### Computed net spin moment per atom and degree of spin polarisation near the Fermi level for crystals that contain manganese

Below are the calculated net spin moment per atom and degree of spin polarisation near the Fermi level of 10 crystals that contain manganese. All values come from HISS calculations in the unnamed code. The structures used here had been relaxed with PBEsol in a previous step.

<table>
<tr><th>crystal</th><th>structure</th><th>net moment per atom (μB)</th><th>degree of spin polarisation (%)</th></tr>
<tr><td>MnGe2</td><td>I4/mcm</td><td>0.86</td><td>7.5</td></tr>
<tr><td>MnNiSn</td><td>P6_3/mmc</td><td>1.39</td><td>8.5</td></tr>
<tr><td>Mn3Si</td><td>P6_3/mmc</td><td>2.51</td><td>11.5</td></tr>
<tr><td>MnInPd2</td><td>Heusler</td><td>1.19</td><td>12.8</td></tr>
<tr><td>MnGaNi</td><td>P6_3/mmc</td><td>1.44</td><td>15.8</td></tr>
<tr><td>MnNi3</td><td>Cu3Au type</td><td>1.45</td><td>18.3</td></tr>
<tr><td>MnNiSi</td><td>P6_3/mmc</td><td>1.32</td><td>23.5</td></tr>
<tr><td>MnRuGe</td><td>P6_3/mmc</td><td>1.21</td><td>34.1</td></tr>
<tr><td>MnAlGe</td><td>P4/nmm</td><td>1.09</td><td>48.3</td></tr>
<tr><td>Mn3As</td><td>Pm-3n</td><td>2.60</td><td>71.0</td></tr>
</table>

Of the crystals listed, Mn3As has the highest degree of spin polarisation near the Fermi level (71.0 %) and MnGe2 the lowest (7.5 %). The degree of spin polarisation near the Fermi level does not follow the net spin moment per atom in any clear way here.